I ran PBEsol calculations in the unnamed code for 16 crystals of space group I-42m, and the table gives the Poisson's ratio, volume per atom and transverse speed of sound that came out of them.

```
crystal     Poisson's ratio  volume per atom (Å³)  transverse speed of sound (km/s)
Li2HgSiTe4             0.35                 29.64                               1.4
K2AlInTe4              0.25                 32.26                               1.6
CdAu2SiTe4             0.36                 30.17                               1.5
Al4SbAsP2              0.27                 22.99                               3.4
MgAg2SnSe4             0.39                 26.75                               1.6
In4SbAsP2              0.30                 28.21                               2.2
BeAl2SiAs4             0.24                 20.79                               3.5
Al4GeSb2Se             0.28                 26.38                               2.7
MgCd2HgSe4             0.37                 27.77                               1.6
Ga2HgTe4               0.29                 31.01                               1.6
CdAg2SiTe4             0.36                 30.52                               1.6
MgAg2SnS4              0.39                 23.25                               1.9
MgCu2GeTe4             0.33                 27.85                               1.9
Cu2AgPSe4              0.37                 21.20                               1.9
Ga4SbAsP2              0.24                 22.65                               3.0
Al2CuAgTe4             0.33                 28.29                               1.9
```

On the whole, the volume per atom is smaller where the transverse speed of sound is higher, though not in every case. K2AlInTe4 and Li2HgSiTe4 go against this: with 1.6 km/s against 1.4 km/s, K2AlInTe4 has the higher transverse speed of sound, while its volume per atom (32.26 Å³) is larger than that of Li2HgSiTe4 (29.64 Å³). Going down a group does not change the volume per atom in one direction here: Al4SbAsP2 22.99 Å³, Ga4SbAsP2 22.65 Å³, In4SbAsP2 28.21 Å³.